We calculated the mean nearest-neighbour distance, shear modulus and bulk modulus of 9 crystals that contain cadmium with Stillinger-Weber. The calculations were run in LAMMPS 22 Jul 2025, and the results are collected in the table below.

| crystal | mean nearest-neighbour distance (Å) | shear modulus (GPa) | bulk modulus (GPa) |
|---|---|---|---|
| ZnCdHgTe3 (Cm) | 2.6991 | 17.8 | 46 |
| CdHg2Te2S (P3m1) | 2.6597 | 18.5 | 49 |
| ZnCd6Hg3Te8Se2 (C2) | 2.7174 | 19.7 | 46 |
| Zn3Cd5Te8 (Cm) | 2.7048 | 20.4 | 47 |
| Cd7Te5SeS (Cm) | 2.6868 | 23.0 | 46 |
| ZnCdHgSe3 (Cm) | 2.5179 | 25.3 | 56 |
| Zn5CdS6 (P3m1) | 2.3476 | 27.6 | 78 |
| Zn2Cd2HgS5 (Cm) | 2.4169 | 32.5 | 73 |
| ZnCd9Hg2S12 (Cm) | 2.4886 | 37.4 | 63 |

Broadly, the bulk modulus moves against the mean nearest-neighbour distance: a larger mean nearest-neighbour distance mostly goes with a lower bulk modulus. Compare Zn3Cd5Te8 with Cd7Te5SeS: the mean nearest-neighbour distance of Zn3Cd5Te8 is larger (2.7048 Å against 2.6868 Å), while its bulk modulus is higher (47 GPa against 46 GPa). This runs against the tendency.